Films with (110) faces: band gap, ionisation energy and electron affinity

Using VASP 6.6.1 at the HSEsol level, we calculated the band gap, ionisation energy and electron affinity of 17 films with (110) faces. The values are listed below. The geometries come from an earlier relaxation with PBEsol.

| crystal | crystal structure | film | band gap (eV) | ionisation energy (eV) | electron affinity (eV) |
|---|---|---|---|---|---|
| Rb2Ag5Br7(110) | – | 14 Å, Rb at the surface | 1.8 | 2.830 | 0.99 |
| HgTe(110) | zinc blende | 9.2 Å | 1.2 | 5.357 | 4.14 |
| LaTaN2O(110) | Fmmm | 11.2 Å | 2.1 | 5.388 | 3.28 |
| TiO2(110) | I4_1/amd | 6.7 Å | 3.7 | 7.571 | 3.89 |
| SiS2(110) | I-42d | 11.7 Å | 3.4 | 7.497 | 4.08 |
| K4NiPtH4(110) | P4/mmm | 8.5 Å | 1.0 | 2.951 | 1.94 |
| MgZn2O3(110) | – | 9 Å, Mg at the surface | 2.3 | 5.440 | 3.11 |
| Sc2Ga3N5(110) | – | 8 Å, Sc at the surface | 1.5 | 3.491 | 1.96 |
| AlN(110) | rock salt | 8.6 Å | 2.2 | 5.403 | 3.21 |
| MgSiAs2(110) | I-42d | 4.2 Å | 1.7 | 5.807 | 4.10 |
| InP(110) | zinc blende | 8.3 Å | 1.9 | 5.694 | 3.78 |
| SrTe(110) | rock salt | 7.0 Å | 1.7 | 4.269 | 2.61 |
| HfTiO4(110) | I4_1md | 9.4 Å | 4.6 | 8.751 | 4.18 |
| Pb2SeS(110) | P4/mmm | 12.0 Å | 1.4 | 4.773 | 3.39 |
| ZnS(110) | – | 10 Å, S at the surface | 3.6 | 6.790 | 3.22 |
| NaI(110) | rock salt | 6.8 Å | 3.9 | 6.142 | 2.21 |
| SiO2(110) | I-42d | 7.1 Å | 5.3 | 9.393 | 4.06 |

As the band gap becomes larger, the ionisation energy mostly becomes higher too, with some exceptions. Compare Rb2Ag5Br7(110) with HgTe(110): Rb2Ag5Br7(110) has the larger band gap (1.8 eV against 1.2 eV) but the lower ionisation energy (2.830 eV against 5.357 eV). The highest ionisation energy here is that of SiO2(110), 9.393 eV, and the lowest is found for Rb2Ag5Br7(110), 2.830 eV.